Crystals of space group Cm that contain oxygen: band gaps

Using revPBE as implemented in SIESTA, the band gaps were computed for 7 crystals of space group Cm that contain oxygen. The table summarizes these values. Before these calculations, the structures had been relaxed with PBE. The column for mean atomic mass comes from the chemical formula alone and not from the calculations. It is common for revPBE to give band gaps smaller than those measured.

```
crystal     mean atomic mass (u)  band gap (eV)
ScZn2Al3O8                  27.5           3.02
ZrTi3O8                     30.2           2.83
Mg2SiGeO6                   24.5           3.16
Ta2VMoO8                    53.1           0.00
Zn2Al3InO8                  32.5           2.31
Zn2Al3GaO8                  29.2           2.41
Sc2SiGeO7                   27.5           4.35
```

Of all the entries, Ta2VMoO8 shows the smallest band gap and Sc2SiGeO7 the largest, with values of 0.00 eV and 4.35 eV respectively. As a rule, though not without exceptions, the crystals whose band gap is larger are those whose mean atomic mass is lower. Not every pair follows this rule. With 2.83 eV against 2.41 eV, ZrTi3O8 has a larger band gap than Zn2Al3GaO8, but its mean atomic mass is higher: 30.2 u compared with 29.2 u.